I calculated the lattice parameter a, lattice parameter b and density of 14 crystals of space group Immm that contain tellurium with PET-OMat-S in UPET 0.3.1, and the table below lists the results.

\begin{tabular}{lrrr}
\hline
crystal & a (Å) & b (Å) & density (g/cm³) \\
\hline
HgPb2Te3 & 4.54 & 6.49 & 8.298 \\
PtGe2Te3 & 4.13 & 5.86 & 8.056 \\
Pb3TeSe2 & 4.47 & 6.36 & 7.885 \\
ZnPb2TeSe2 & 4.24 & 6.08 & 7.616 \\
SnPb2TeSe2 & 4.44 & 6.29 & 7.315 \\
SnPb2TeS2 & 4.33 & 6.17 & 6.921 \\
Ge2PbTe3 & 4.36 & 6.23 & 6.782 \\
ZnCd2TeSe2 & 4.06 & 5.74 & 6.669 \\
GaIn2Te2Se & 4.25 & 6.17 & 6.302 \\
Ge2SnTe3 & 4.32 & 6.15 & 6.172 \\
Al2GaInTe3Se & 5.86 & 6.00 & 5.625 \\
Ga4Te3S3 & 3.99 & 5.66 & 5.522 \\
Mg2ZnTeSe2 & 4.00 & 5.54 & 4.966 \\
Mg3Te2Se & 4.11 & 5.83 & 4.553 \\
\hline
\end{tabular}

Of all rows, Al2GaInTe3Se shows the largest lattice parameter a, at 5.86 Å. The smallest lattice parameter a belongs to Ga4Te3S3, at 3.99 Å. The lattice parameter a and the lattice parameter b tend to rise together in this table, although a few rows break the pattern. One exception is Al2GaInTe3Se: its lattice parameter a is larger than that of Ge2PbTe3 (5.86 Å against 4.36 Å), yet its lattice parameter b is smaller (6.00 Å against 6.23 Å). I split the table: the 3 crystals that contain gallium average 4.70 Å in lattice parameter a, the remaining ones 4.27 Å.